The table below lists the formation energy, density and lattice parameter a of 7 crystals of space group P3m1 that contain bismuth, calculated with AM05 in SIESTA 5.4.2. Keep in mind that the mean atomic mass comes straight from the formula, not from the calculations.

| crystal | formation energy (eV/atom) | density (g/cm³) | mean atomic mass (u) | a (Å) |
|---|---|---|---|---|
| Li3LaBiP | −0.832 | 5.34 | 66.6 | 4.4657 |
| NaBiTeSe | −0.457 | 4.99 | 109.6 | 5.1256 |
| InAg9AuBi | −0.003 | 11.30 | 124.3 | 5.9222 |
| InAg9SnBi | 0.006 | 10.39 | 117.8 | 5.9720 |
| GaInAg9Bi | 0.015 | 10.33 | 113.7 | 5.9179 |
| InAg9BiSb | 0.016 | 10.34 | 118.0 | 5.9880 |
| InAg9GeBi | 0.041 | 10.29 | 113.9 | 5.9370 |

As a rule, the lattice parameter a and the mean atomic mass go up together here, though not in every case. InAg9SnBi and InAg9AuBi go against this: InAg9SnBi has a lattice parameter a of 5.9720 Å and InAg9AuBi one of 5.9222 Å, but the mean atomic mass is 117.8 u for InAg9SnBi and 124.3 u for InAg9AuBi, so that of InAg9SnBi is lower. InAg9BiSb has the largest lattice parameter a in the table, at 5.9880 Å, and Li3LaBiP the smallest, at 4.4657 Å.